# Band gaps of crystals that contain lead

The table lists the band gaps of 12 crystals that contain lead, calculated with HSEsol in VASP 6.6.1. The structures were not relaxed with the method used here but with PBEsol. The mean atomic mass is not a result of the calculations but follows from the formula.

```
crystal                    band gap (eV)  mean atomic mass (u)
PbS (P4_2/mmc)                       0.0                 119.6
Pb2SeS (P4/mmm)                      0.5                 131.4
PbSe (zinc blende)                   0.9                 143.1
HgPb3S4 (R-3m)                       0.9                 118.8
ZnPbSeS (P3m1)                       1.3                  95.9
CaPbTe2 (P4/mmm)                     1.4                 125.6
PbTe (P6_3/mmc)                      1.5                 167.4
SnPbO3 (cubic perovskite)            3.0                  74.8
TiSnPb2O6 (Amm2)                     3.4                  67.7
HfTiPb2O6 (Amm2)                     3.7                  73.7
LaTiAlPbO6 (F-43m)                   3.8                  51.7
BaZr2PbO6 (Amm2)                     4.6                  62.3
```

The largest band gap in the table belongs to BaZr2PbO6, at 4.6 eV, and the smallest to PbS, at 0.0 eV. As a tendency, the mean atomic mass and the band gap move in opposite directions. PbTe and PbS are one exception to this tendency: PbTe has the higher mean atomic mass (167.4 u against 119.6 u), yet its band gap is larger (1.5 eV against 0.0 eV). Averaged over the 5 crystals that contain oxygen, the band gap is 3.7 eV. The remaining crystals average 0.9 eV.

A calculated result does not prove that a crystal can be made. Some of the crystals in this set exist only on paper.